### Calculated effective hole mass and volume per atom for crystals of space group Fddd

The table below lists effective hole mass and volume per atom for 10 crystals of space group Fddd. All values were calculated with PBE in VASP.

```
crystal     hole mass (mₑ)  volume per atom (Å³)
MgMn2O4              3.522                11.177
Na2PtO3              1.939                11.622
LiAuTe               0.584                26.946
K2Li2GeSe4           1.097                27.483
Rb2Pd3Se4            1.750                28.675
K2NbAgS4             1.523                28.998
K2TaAgS4             1.480                29.187
K2Pd3Te4             0.687                31.327
Rb2Pd3Te4            0.750                33.253
Cs2MnSnTe4           0.390                44.155
```

Crystals with a larger effective hole mass mostly have a smaller volume per atom. It is a tendency, not a strict rule. Against this, K2TaAgS4 has a larger effective hole mass than LiAuTe (1.480 mₑ against 0.584 mₑ). Its volume per atom, 29.187 Å³, is larger than that of LiAuTe, 26.946 Å³. Another exception is K2NbAgS4 compared with K2Li2GeSe4. K2NbAgS4 has the larger effective hole mass, at 1.523 mₑ against 1.097 mₑ. Its volume per atom is nonetheless larger, at 28.998 Å³ against 27.483 Å³ for K2Li2GeSe4. Split the table by whether the crystals contain tellurium. The 4 that do average 33.920 Å³ in volume per atom, the others 22.857 Å³. Keep in mind that PBE usually overestimates volumes slightly. That makes the densities slightly too low.